I calculated the density and volume per atom of 7 crystals of two elements with PBE, using VASP 6.6.1, and the values are collected in the table below. Unlike the other columns, the mean atomic mass needs no calculation. The formula determines it.

| crystal | density (g/cm³) | mean atomic mass (u) | volume per atom (Å³) |
|---|---|---|---|
| ZnTl4 (I4/mmm) | 8.88 | 176.6 | 33.0 |
| KAs3 (I4/mmm) | 4.84 | 66.0 | 22.6 |
| Pb3O2 (R-3m) | 10.50 | 130.7 | 20.7 |
| YMo3 (P6_3/mmc) | 7.58 | 94.2 | 20.6 |
| Be3S5 (P4/mmm) | 2.58 | 23.4 | 15.0 |
| W2B5 (P6/mmm) | 8.75 | 60.2 | 11.4 |
| TiO2 (P4_2nm) | 4.12 | 26.6 | 10.7 |

I get the largest volume per atom for ZnTl4 (33.0 Å³) and the smallest volume per atom for TiO2 (10.7 Å³). Where the mean atomic mass is higher, the volume per atom is mostly larger as well. An exception I noticed is Pb3O2: its mean atomic mass of 130.7 u is above the 66.0 u of KAs3, but its volume per atom, 20.7 Å³, is smaller than the 22.6 Å³ I get for KAs3.